Calculations with PET-OMat-S in UPET provided the bulk modulus and volume per atom of 8 crystals of space group P-6m2 that contain silicon, which are summarized in the table below.

```
crystal      bulk modulus (GPa)  volume per atom (Å³)
NaLaNi4Si2                69.49                 17.41
NaYNi4Si2                 61.86                 16.60
NaScNi4Si2                65.56                 15.32
ScMn6Si3Sn3              113.85                 15.24
PdIr4Si                  270.68                 14.46
Fe6Si3GeSn2              128.25                 14.46
MgCo6Si5Ge               176.99                 12.14
Co2Ni2SiGe               200.83                 11.25
```

At the upper end of the bulk modulus column stands PdIr4Si with 270.68 GPa. At the lower end stands NaYNi4Si2 with 61.86 GPa. The volume per atom and the bulk modulus tend to move in opposite directions: a larger volume per atom usually comes with a lower bulk modulus.

An exception is found in PdIr4Si and MgCo6Si5Ge. The volume per atom is 14.46 Å³ for PdIr4Si and 12.14 Å³ for MgCo6Si5Ge, so PdIr4Si has the larger volume per atom, while its bulk modulus, 270.68 GPa, is higher than that of MgCo6Si5Ge, 176.99 GPa. The series NaScNi4Si2 65.56 GPa, NaYNi4Si2 61.86 GPa, NaLaNi4Si2 69.49 GPa replaces one element by the next one down the same group, and the bulk modulus does not change in a single direction.